# Crystals of space group P3m1: calculated minimum direct gap, density and mean nearest-neighbour distance

The minimum direct gap, density and mean nearest-neighbour distance shown here for 12 crystals of space group P3m1 were obtained by calculation, with rSCAN as the method and VASP as the program. The mean atomic mass is not a calculated result. It follows directly from the formula. Whether all of these crystals can be made is not something such calculations reveal. Some of them exist only on paper.

| crystal | mean atomic mass (u) | minimum direct gap (eV) | density (g/cm³) | mean nearest-neighbour distance (Å) |
|---|---|---|---|---|
| In3As2P | 87.55 | 0.300 | 5.284 | 2.598 |
| CdHgSeS | 106.01 | 0.219 | 6.396 | 2.593 |
| Cd3SeS2 | 80.05 | 1.132 | 5.018 | 2.561 |
| Al3SbAs2 | 58.76 | 1.136 | 3.904 | 2.491 |
| Mg3SeS2 | 36.00 | 3.381 | 2.527 | 2.462 |
| GaInP2 | 61.62 | 1.013 | 4.467 | 2.412 |
| Al3As2P | 43.63 | 2.701 | 3.291 | 2.410 |
| Ga3As2P | 65.00 | 1.248 | 4.927 | 2.405 |
| ZnBeSe2 | 58.08 | 2.848 | 4.837 | 2.292 |
| ScAlInN3 | 38.13 | 2.662 | 5.887 | 2.174 |
| AlIn2N3 | 49.77 | 0.736 | 5.989 | 2.015 |
| ScAl2InN4 | 33.72 | 2.149 | 4.429 | 1.944 |

As a rule, though not a strict one, the crystals with a larger mean nearest-neighbour distance are also those with a higher mean atomic mass. Mg3SeS2 does not fit this tendency: its mean nearest-neighbour distance is larger than that of ZnBeSe2 (2.462 Å against 2.292 Å), yet its mean atomic mass is lower (36.00 u against 58.08 u).

No crystal in the table exceeds In3As2P in mean nearest-neighbour distance, which reaches 2.598 Å there, and none falls below ScAl2InN4, at 1.944 Å. The series Al3As2P 2.410 Å, Ga3As2P 2.405 Å, In3As2P 2.598 Å replaces one element by the next one down its group, but the mean nearest-neighbour distance shows no steady trend.